Each row of the table is one of 14 crystals of space group Cmmm. The columns hold mean nearest-neighbour distance and density of states near the Fermi level, and these were computed in the unnamed code with r2SCAN.

| crystal | mean nearest-neighbour distance (Å) | DOS within 0.2 eV of the Fermi level (states/eV per atom) |
|---|---|---|
| AlAu | 2.6427 | 0.20 |
| Al3Cu5 | 2.5235 | 0.22 |
| GaAu | 2.6158 | 0.25 |
| FeNiH4 | 1.6533 | 0.27 |
| TiTa3C4 | 2.2105 | 0.29 |
| Ta3NbC4 | 2.2246 | 0.32 |
| GaIn3Se4 | 2.8750 | 0.35 |
| Al7Ru | 2.7278 | 0.45 |
| Ta2S5 | 2.3815 | 0.50 |
| Al2W | 2.6686 | 0.55 |
| W2SiGe | 2.5490 | 0.62 |
| Nb3Au | 2.7970 | 0.70 |
| HfWO4 | 2.0275 | 0.73 |
| TiW2 | 2.6902 | 0.89 |

The mean nearest-neighbour distance and the density of states near the Fermi level show no clear relation in this table. The 4 crystals that contain tungsten have a mean density of states near the Fermi level of 0.70 states/eV per atom. For the rest, the mean is 0.35 states/eV per atom.